The table covers 15 crystals of four elements. Its columns give the formation energy and transverse speed of sound, computed with SevenNet-0 in SevenNet.

```
crystal              formation energy (eV/atom)  transverse speed of sound (km/s)
ZnAg2PbS4 (I-42m)                         -0.26                              1.15
V4Fe4BiSb3 (P-43m)                        -0.01                              1.18
Ni3Ag2PdSn2 (Pm)                          -0.10                              1.44
Cd3HgSeS3 (P3m1)                          -0.52                              1.59
ZnCd3TeSe3 (R3m)                          -0.60                              1.60
Ti4NiPt3Ge4 (P-43m)                       -0.84                              1.65
Mn2Fe2Co3Pt7 (P4mm)                       -0.10                              1.82
Ti2TaPd3Si3 (Amm2)                        -0.79                              2.16
HfTi2Pb3O9 (Cmm2)                         -2.44                              2.16
NaCoCuS2 (P3m1)                           -0.49                              2.25
VNiSiGe (Pm)                              -0.34                              2.73
YTi2AgO6 (Pmn2_1)                         -2.73                              2.97
Sc2GaInO6 (Cm)                            -2.60                              3.04
AlGaCu2O4 (P-3m1)                         -1.73                              3.20
ZrTiNbN3 (Imm2)                           -1.48                              3.67
```

V4Fe4BiSb3 has the highest formation energy in the table, at -0.01 eV/atom. YTi2AgO6 has the lowest formation energy, at -2.73 eV/atom. Crystals with a higher formation energy tend to have a lower transverse speed of sound. The rule is not strict. Compare VNiSiGe and Ti4NiPt3Ge4. VNiSiGe has the higher formation energy, -0.34 eV/atom against -0.84 eV/atom. But its transverse speed of sound, 2.73 km/s, is higher than the 1.65 km/s of Ti4NiPt3Ge4. For the 4 crystals that contain oxygen, the formation energy averages -2.38 eV/atom. For all the others it averages -0.50 eV/atom.